### Computed distance to the site's neighbours and change in volume per atom of point defects in crystals that contain silicon

The following data cover 18 point defects in crystals that contain silicon. For each, the table gives the distance to the site's neighbours and change in volume per atom, calculated with PBEsol in GPAW 26.7.0.

| crystal | crystal structure | defect | mean distance to neighbours (Å) | change in volume (%) |
|---|---|---|---|---|
| Si2Ge3C | P3m1 | Mg-doped, cell of 24 atoms | 2.53 | −3.73 |
| Si4Ge5Sn3 | P3m1 | 11.1% Al | 2.45 | −1.21 |
| WSi2 | P6_222 | V-doped, cell of 27 atoms | 2.58 | −0.66 |
| NbSi3C4 | P3m1 | 6.25% N | 1.95 | −0.50 |
| Si7Sn | P3m1 | P-doped, cell of 32 atoms | 2.37 | −0.45 |
| Mo3Si | Pm-3n | As-doped, cell of 32 atoms | 2.74 | 0.33 |
| Si5Ge2C3 | C2 | 6.67% Al | 2.04 | 0.36 |
| Si3Ge2Sn | P3m1 | 16.7% Pb | 2.61 | 0.46 |
| Si5Ge2 | R3m | Al-doped, cell of 42 atoms | 2.44 | 0.51 |
| TiSi2 | Cmcm | Ge-doped, cell of 30 atoms | 2.77 | 0.61 |
| ZnSiO3 | R32 | 12.5% Al | 1.92 | 0.64 |
| SiC | P6_3mc | Al-doped, cell of 48 atoms | 1.98 | 0.67 |
| RuSi | CsCl type | As-doped, cell of 32 atoms | 2.55 | 0.78 |
| SiGe2 | P3m1 | 4.17% Sb | 2.59 | 1.59 |
| CoSi2 | fluorite | 12.5% Ge | 2.35 | 1.68 |
| SiGe7 | R3 | 3.57% Sb | 2.66 | 1.70 |
| MgSiAs2 | I-42d | Sn-doped, cell of 32 atoms | 2.59 | 2.01 |
| Si2GeN4 | Pm | 12.5% S | 2.17 | 10.05 |

No clear connection between the distance to the site's neighbours and the change in volume per atom can be seen in these data.